**Volume per atom and transverse speed of sound, computed for crystals that contain strontium**

So what's in the table: 19 crystals that contain strontium, with volume per atom and transverse speed of sound for each, worked out using MACE-MPA-0 in MACE.

| crystal | structure | volume per atom (Å³) | transverse speed of sound (km/s) |
|---|---|---|---|
| BaSrZrPbO6 | P4_2/mmc | 15.585 | 3.22 |
| Ba2Na3SrP3 | Amm2 | 27.608 | 2.57 |
| SrMgO2 | P4/mmm | 14.403 | 4.11 |
| Sr3Sb4 | Fdd2 | 35.090 | 1.65 |
| BaSrHfRuO6 | F-43m | 13.730 | 3.33 |
| Sr3CaMg8 | P3m1 | 30.660 | 2.69 |
| Sr2VBiO6 | P4/mmm | 14.530 | 3.19 |
| SrGe2PbO6 | Fm-3m | 11.771 | 3.65 |
| SrCa3 | Cu3Au type | 45.439 | 1.89 |
| SrMgO2 | Pnma | 14.294 | 3.41 |
| Sr2ZrOsO6 | P4/mmm | 13.765 | 3.16 |
| SrAs2O6 | P-31m | 12.964 | 3.44 |
| SrAgO2 | P4/mmm | 15.338 | 2.57 |
| Sr2ZrHfO6 | P4/mmm | 14.491 | 3.88 |
| Sr2CaPbO | P4/mmm | 26.531 | 2.51 |
| BaSr2Ti3O9 | P3m1 | 12.726 | 3.36 |
| KSrZrNbO6 | P4_2/mmc | 14.107 | 4.31 |
| Ba3SrHf4O12 | Im-3m | 14.701 | 3.42 |
| SrPb3 | Cu3Au type | 32.114 | 1.33 |

Transverse speed of sound and volume per atom mostly pull in opposite directions in this table. One exception is SrMgO2 (P4/mmm) against BaSr2Ti3O9: SrMgO2 (P4/mmm) has the higher transverse speed of sound (4.11 km/s versus 3.36 km/s), but its volume per atom is larger, 14.403 Å³ versus 12.726 Å³. Of all the crystals listed, KSrZrNbO6 comes out with the highest transverse speed of sound, 4.31 km/s, while SrPb3 has the lowest, 1.33 km/s. Not all of these crystals are known to be makeable. Some exist only on paper, and calculations like these don't settle the question.